For this report, the maximum zone-centre phonon frequency without LO shift, shear modulus and bulk modulus of 9 crystals that contain silicon were calculated with PET-OMat-S using UPET, and the results are collected in the following table.

| crystal | max. phonon at Γ, no LO shift (cm⁻¹) | shear modulus (GPa) | bulk modulus (GPa) |
|---|---|---|---|
| SiGePb (Imma) | 362.90 | 16 | 46.1 |
| Pd2SiGe (P4mm) | 286.69 | 40 | 133.9 |
| HfTaSi8C10 (Cm) | 827.58 | 114 | 193.4 |
| SiPb3 (P6_3mc) | 264.17 | 5 | 28.4 |
| Ni2IrSi2Ge (Pm) | 389.51 | 70 | 172.8 |
| HfTiCo2Si2 (P2_1/m) | 418.31 | 94 | 174.5 |
| Co3RuSi8 (Pmmm) | 360.40 | 51 | 165.4 |
| Ti2VNiSi4 (Pm) | 458.03 | 57 | 146.6 |
| VCr3Si4 (R3) | 465.55 | 104 | 177.6 |

The shear modulus ranges from 5 GPa for SiPb3, which has the lowest shear modulus, up to 114 GPa for HfTaSi8C10, which has the highest shear modulus. Crystals with a higher shear modulus tend to have a higher bulk modulus as well, although this is a general tendency and not a strict rule. Ti2VNiSi4 does not follow this trend, however: its shear modulus is higher than that of Co3RuSi8 (57 GPa against 51 GPa), yet its bulk modulus, 146.6 GPa, is lower than the 165.4 GPa of Co3RuSi8.